Calculated change in volume per atom and maximum gap near the Fermi level, point defects in crystals that contain cadmium

The following table holds change in volume per atom and maximum gap near the Fermi level of 13 point defects in crystals that contain cadmium, as computed with PBEsol in VASP 6.6.1.

```
crystal    crystal structure                      defect  change in volume (%)  max. gap near the Fermi level (eV)
ZnCdSeS                 P3m1  Al-doped, cell of 36 atoms                 0.835                               0.293
CdPbS2                  R-3m  In-doped, cell of 28 atoms                -1.111                               0.329
Cd4Se3S                  R3m  Zn-doped, cell of 32 atoms                -1.426                               0.495
Cd2SeS                  P3m1  In-doped, cell of 36 atoms                 0.986                               0.510
ZnCdTe2                 P3m1  Cl-doped, cell of 36 atoms                -0.117                               0.545
Cd3HgS4                 Amm2  Ga-doped, cell of 32 atoms                -0.632                               0.566
Cd2As3I                 C2/c                    16.7% Se                -1.884                               0.619
ZnCdSe2                P-4m2   B-doped, cell of 32 atoms                -1.419                               0.642
MgZnCdO3                P3m1  Ga-doped, cell of 24 atoms                 0.989                               0.784
Mg2ZnCdS4               R-3m                    6.25% Cl                 1.109                               1.262
ZnCdSn2O6                 R3  Si-doped, cell of 40 atoms                -2.311                               1.267
Mg2ZnCdO4                 Pm                    12.5% Bi                 4.020                               1.484
CsCdF3      cubic perovskite  Rb-doped, cell of 40 atoms                -0.429                               3.169
```

Mg2ZnCdO4 with 12.5% Bi has the largest change in volume per atom in the table, at 4.020 %, and Si-doped ZnCdSn2O6 the smallest, at -2.311 %. In this table the change in volume per atom and the maximum gap near the Fermi level show no clear relation.